Calculations with r2SCAN in GPAW 26.7.0 gave the volume per atom and density of the 8 crystals that contain silver listed here. The column of mean atomic masses was obtained from the formulas, not from the calculations.

```
crystal             mean atomic mass (u)  volume per atom (Å³)  density (g/cm³)
CuAg (Pmma)                         85.7                  14.5            9.789
GaAg2 (P-62m)                       95.2                  16.7            9.461
AgAu (P4/nmm)                      152.4                  17.8           14.250
AgCl (zinc blende)                  71.7                  26.8            4.432
K5AgSe3 (P-62m)                     60.0                  36.3            2.747
AgBr (zinc blende)                  93.9                  30.7            5.080
AgAuI2 (I4/mcm)                    139.7                  28.4            8.171
Ag2Se (P2_12_12_1)                  98.2                  20.1            8.097
```

The crystals with the larger volume per atom generally had the lower density. The tendency did not hold for AgAu and CuAg. With a larger volume per atom (17.8 Å³ against 14.5 Å³), AgAu nevertheless had the higher density of the two (14.250 g/cm³ against 9.789 g/cm³).

Although AgAu had the larger volume per atom, it was denser than CuAg, because its mean atomic mass was higher: 152.4 u against 85.7 u. K5AgSe3 showed the largest volume per atom in the table (36.3 Å³), while the smallest volume per atom, 14.5 Å³, was found for CuAg.